For this exercise we computed the density and lattice parameter a of 13 crystals of space group P3m1 that contain antimony with PBE+D3(BJ), using CP2K, and collected the results in the following table. The column with the mean atomic mass is derived from the formula and does not come from the calculations.

```
crystal     mean atomic mass (u)  density (g/cm³)   a (Å)
GaIn2Sb3                   110.8              5.5  4.5521
AlIn2Sb3                   103.7              5.2  4.5453
GaIn2Sb2As                 103.0              5.5  4.4312
AlGaIn2Sb4                 101.7              5.2  4.4779
AlGaInSb3                   96.1              5.1  4.4476
Ga2BSb3                     85.9              5.6  4.1384
GaAlSb2                     85.1              4.8  4.3429
AlInSbAs                    84.6              4.9  4.3327
Al2Ga2Sb3P                  73.7              4.6  4.2125
AlInSbP                     73.6              4.5  4.2578
AlInSbN                     69.4              5.3  3.9078
InBSbN                      65.3              6.2  3.6260
AlB2SbP2                    38.7              3.9  3.5859
```

As for the lattice parameter a, the two ends of the range are marked by GaIn2Sb3 with 4.5521 Å and by AlB2SbP2 with 3.5859 Å. Crystals with a larger lattice parameter a tend to have a higher mean atomic mass as well. Not every pair follows the trend. Compare AlInSbAs and Ga2BSb3: the lattice parameter a is 4.3327 Å for AlInSbAs and 4.1384 Å for Ga2BSb3, while the mean atomic mass is 84.6 u and 85.9 u, so here the mean atomic mass is lower for the crystal whose lattice parameter a is larger.